This table holds calculated distance to the site's neighbours, change in volume per atom and maximum gap near the Fermi level for 10 point defects in crystals that contain gallium. The method is PBEsol, the unnamed program.

```
crystal       crystal structure                      defect  mean distance to neighbours (Å)  change in volume (%)  max. gap near the Fermi level (eV)
AlGa3O6                      R3  Zr-doped, cell of 40 atoms                           2.0806                  4.57                                 3.0
GaCuTe2                   I-42d  Al-doped, cell of 40 atoms                           2.6369                  0.06                                 0.4
Ga4In2As3P3                  P1  Al-doped, cell of 36 atoms                           2.4317                 -1.12                                 0.7
Ga5As3P2                    R3m  Sb-doped, cell of 40 atoms                           2.5553                  1.27                                 0.6
Al5Ga2Sb2As5                R3m  Zn-doped, cell of 42 atoms                           2.4964                 -0.40                                 0.4
Al2GaInN4                    Cm  Si-doped, cell of 32 atoms                           1.8014                  0.20                                 1.4
Al3GaO6                      Cm   F-doped, cell of 30 atoms                           2.1048                  2.67                                 3.2
Ga2AsP                   Pmn2_1  Te-doped, cell of 32 atoms                           2.6735                  3.19                                 0.8
GaAlN2                     P3m1  Se-doped, cell of 48 atoms                           2.3113                  3.76                                 2.0
NbGaO4                     P2/c   V-doped, cell of 48 atoms                           1.9118                 -0.98                                 2.4
```

- The distance to the site's neighbours ranges from 1.8014 Å for Si-doped Al2GaInN4 to 2.6735 Å for Te-doped Ga2AsP.
- A larger distance to the site's neighbours tends to go with a smaller maximum gap near the Fermi level.
- Compare F-doped Al3GaO6 with Si-doped Al2GaInN4: distance to the site's neighbours 2.1048 Å against 1.8014 Å, maximum gap near the Fermi level 3.2 eV against 1.4 eV. The distance to the site's neighbours of F-doped Al3GaO6 is larger, and still its maximum gap near the Fermi level is larger.
- Te-doped Ga2AsP is a further exception: its distance to the site's neighbours is larger than that of Zn-doped Al5Ga2Sb2As5 (2.6735 Å against 2.4964 Å), yet its maximum gap near the Fermi level is larger (0.8 eV against 0.4 eV).
- The 4 crystals that contain arsenic have a mean distance to the site's neighbours of 2.5392 Å, the others one of 2.1411 Å.